### Table of formation energy, shear modulus and bulk modulus: crystals of space group Imma

For 14 crystals of space group Imma, formation energy, shear modulus and bulk modulus were calculated with PBE in the unnamed plane-wave code, and the table gives the results.

```
crystal	formation energy (eV/atom)	shear modulus (GPa)	bulk modulus (GPa)
Cd2AgCCl	0.269	22.48	69
SnSeS	-0.352	21.76	34
ZnCdSiS4	-0.501	25.12	73
ScZnGaO4	-2.296	70.53	154
MgAlInS4	-0.994	29.45	71
ZrSnS4	-0.905	22.30	36
YAlO3	-3.274	98.17	185
GaInCdO4	-1.509	49.61	137
ZrPtS4	-0.856	21.17	37
MgZnSnO4	-1.807	56.26	145
CrAlCdS4	-0.850	33.91	81
La2ZrHfO7	-3.512	85.23	159
ScInN2	-0.727	105.90	178
In2SiGeO7	-1.835	81.22	206
```

The formation energy is highest for Cd2AgCCl and lowest for La2ZrHfO7. As a rule, though not in every case, the crystals with a higher bulk modulus have a lower formation energy. The tendency fails for ZnCdSiS4 and ZrSnS4: bulk modulus 73 GPa against 36 GPa, formation energy -0.501 eV/atom against -0.905 eV/atom. The crystal with the higher bulk modulus, ZnCdSiS4, has the higher formation energy. Formation energy values of -0.727 eV/atom for ScInN2 and -0.994 eV/atom for MgAlInS4 give another exception: the formation energy of ScInN2 is higher, although its bulk modulus is higher (178 GPa against 71 GPa).